## Summary of density of states near the Fermi level and net spin moment per atom in crystals of three elements

Using VASP with PBE, we computed density of states near the Fermi level and net spin moment per atom for 9 crystals of three elements. The values follow.

| crystal | structure | DOS within 0.2 eV of the Fermi level (states/eV per atom) | net moment per atom (μB) |
|---|---|---|---|
| TaVTe8 | P422 | 0.31 | 0.05 |
| LaNiO3 | R-3c | 0.34 | 0.09 |
| CrPbO3 | cubic perovskite | 0.59 | 0.40 |
| CaMnSi | P4/nmm | 0.73 | 0.66 |
| Mn2AlW | Heusler | 0.74 | 0.25 |
| Mn3NiN | Pm-3m | 0.79 | 1.80 |
| Zr6MnTe2 | P-62m | 0.83 | 0.16 |
| CdFeCo2 | Heusler | 0.96 | 1.35 |
| LaNdBi2 | R-3m | 1.53 | 0.80 |

Of all entries, Mn3NiN has the largest net spin moment per atom, at 1.80 μB, and TaVTe8 the smallest, at 0.05 μB. A higher density of states near the Fermi level mostly goes with a larger net spin moment per atom. An exception: Zr6MnTe2 has the higher density of states near the Fermi level (0.83 states/eV per atom against 0.73 states/eV per atom for CaMnSi) but a smaller net spin moment per atom (0.16 μB against 0.66 μB).